Scope: 10 films with (10-10) faces that contain phosphorus. Quantities: band gap, electron affinity, mean nearest-neighbour distance and ionisation energy. All were calculated with r2SCAN in the unnamed code.

```
crystal               crystal structure    film  band gap (eV)  electron affinity (eV)  mean nearest-neighbour distance (Å)  ionisation energy (eV)
In6PN5(10-10)                      P31m  16.4 Å          0.457                    4.61                                2.166                   5.067
GaP(10-10)                     wurtzite   6.6 Å          1.763                    3.77                                2.294                   5.538
Ga2InP3(10-10)                   P6_3mc   3.4 Å          2.275                    3.25                                2.319                   5.521
AlP(10-10)                     wurtzite  16.7 Å          2.149                    3.75                                2.339                   5.898
Al3In3SbAs3P2(10-10)               P31m  12.4 Å          1.476                    3.82                                2.457                   5.300
Al3In3Sb2AsP3(10-10)               P31m   6.3 Å          0.850                    4.51                                2.475                   5.365
InP(10-10)                     wurtzite  10.7 Å          1.376                    3.99                                2.513                   5.363
In6SbAs2P3(10-10)                  P31m  19.5 Å          0.847                    4.16                                2.584                   5.004
In6SbAs3P2(10-10)                  P31m  19.3 Å          0.885                    4.21                                2.596                   5.090
BaNaP(10-10)                      P-62m  20.4 Å          0.862                    1.47                                3.073                   2.335
```

Crystals with a larger electron affinity mostly have a smaller band gap. GaP(10-10) and BaNaP(10-10) do not fit. With 3.77 eV against 1.47 eV, GaP(10-10) has the larger electron affinity. Its band gap, 1.763 eV, is nonetheless larger than that of BaNaP(10-10), 0.862 eV. The electron affinity ranges from 1.47 eV for BaNaP(10-10) to 4.61 eV for In6PN5(10-10). Grouped by whether they contain indium: mean electron affinity is 4.08 eV for the 7 that do and 3.00 eV for those that do not.